Listed here are 10 crystals that contain nitrogen together with their density and volume per atom, as calculated in GPAW at the PBEsol+D3(BJ) level. Unlike the other columns, the mean atomic mass is fixed by the formula and was not calculated.

| crystal | structure | density (g/cm³) | mean atomic mass (u) | volume per atom (Å³) |
|---|---|---|---|---|
| BN | zinc blende | 3.56 | 12 | 5.78 |
| CrN | zinc blende | 5.37 | 33 | 10.21 |
| TaN | rock salt | 15.79 | 97 | 10.25 |
| ZrTiN2 | P4/mmm | 6.67 | 42 | 10.40 |
| Ta2CN | P4/mmm | 15.34 | 97 | 10.50 |
| HfN | rock salt | 14.27 | 96 | 11.20 |
| HfN | NiAs type | 14.24 | 96 | 11.22 |
| ZrN | rock salt | 7.63 | 53 | 11.45 |
| GaN | zinc blende | 5.98 | 42 | 11.63 |
| HfN | zinc blende | 11.23 | 96 | 14.23 |

On the whole, the density tends to be higher where the mean atomic mass is higher. Mean atomic mass in u divided by volume per atom in Å³, multiplied by 1.6605, gives the density in g/cm³. The density is highest for TaN, at 15.79 g/cm³, and lowest for BN, at 3.56 g/cm³.